**Results table: Drude plasma energy, formation energy and basal-plane product of resistivity and mean free path of crystals that contain carbon**

Below are 10 crystals that contain carbon with their Drude plasma energy, formation energy and basal-plane product of resistivity and mean free path, as calculated using VASP 6.6.1 with PBEsol.

```
crystal	structure	Drude plasma energy (eV)	formation energy (eV/atom)	basal-plane product of resistivity and mean free path (×10⁻¹⁶ Ω m²)
TaWMoC3	R3	4.62	-0.2325	10.6
NbWC	R3m	5.86	-0.2618	8.0
HfTiAsC	P4/mmm	4.89	-0.3792	13.7
TiVMoC2	R3m	4.16	-0.5442	13.9
NbCrCN	R3m	4.52	-0.5864	10.9
HfV2C3	P-3m1	3.84	-0.6205	13.7
HfTa2C3	I4/mmm	6.78	-0.8043	9.4
NbVCO	P3m1	3.51	-1.2201	12.8
Hf2TiC2N	P-3m1	5.17	-1.3454	12.4
Hf2TiCN2	I4/mmm	6.29	-1.6743	7.9
```

Drude plasma energy and basal-plane product of resistivity and mean free path tend to move in opposite directions here, with some exceptions. Compare HfTiAsC with NbCrCN. The Drude plasma energy of HfTiAsC is higher (4.89 eV against 4.52 eV), yet its basal-plane product of resistivity and mean free path (13.7 ×10⁻¹⁶ Ω m²) is larger than that of NbCrCN (10.9 ×10⁻¹⁶ Ω m²).